Films with (11-20) faces: band gap, electron affinity and ionisation energy

Listed below are 10 films with (11-20) faces, each with its band gap, electron affinity and ionisation energy, all calculated with LDA as implemented in VASP. The crystal structures had been relaxed beforehand with r2SCAN.

| crystal | crystal structure | film | band gap (eV) | electron affinity (eV) | ionisation energy (eV) |
|---|---|---|---|---|---|
| ZnHgSe2(11-20) | P3m1 | 6.2 Å | 1.40 | 4.5 | 5.95 |
| MgBe2As2(11-20) | P-3m1 | 7.5 Å | 1.01 | 4.0 | 5.04 |
| MgZn2N2(11-20) | P-3m1 | 9.9 Å | 0.45 | 4.2 | 4.70 |
| SrZn2N2(11-20) | P-3m1 | 7.1 Å | 0.34 | 3.4 | 3.73 |
| CdTe(11-20) | wurtzite | 13.8 Å | 1.20 | 4.3 | 5.53 |
| SrCuAs(11-20) | P6_3/mmc | 8.4 Å | 0.46 | 3.2 | 3.66 |
| HgGeS(11-20) | P3m1 | 8.9 Å | 0.60 | 4.7 | 5.26 |
| InCdSbS(11-20) | R3m | 8.8 Å | 1.06 | 4.3 | 5.33 |
| MgHgTe2(11-20) | R3m | 6.9 Å | 1.20 | 4.3 | 5.46 |
| Mg4Se3S(11-20) | P-6m2 | 8.9 Å | 2.12 | 3.5 | 5.66 |

The band gap is largest for Mg4Se3S(11-20), at 2.12 eV, and smallest for SrZn2N2(11-20), at 0.34 eV. The ionisation energy and the band gap rise together in most cases, though not in every pair of crystals. ZnHgSe2(11-20) departs from this tendency. Its ionisation energy is higher than that of Mg4Se3S(11-20) (5.95 eV against 5.66 eV), yet its band gap is smaller (1.40 eV against 2.12 eV).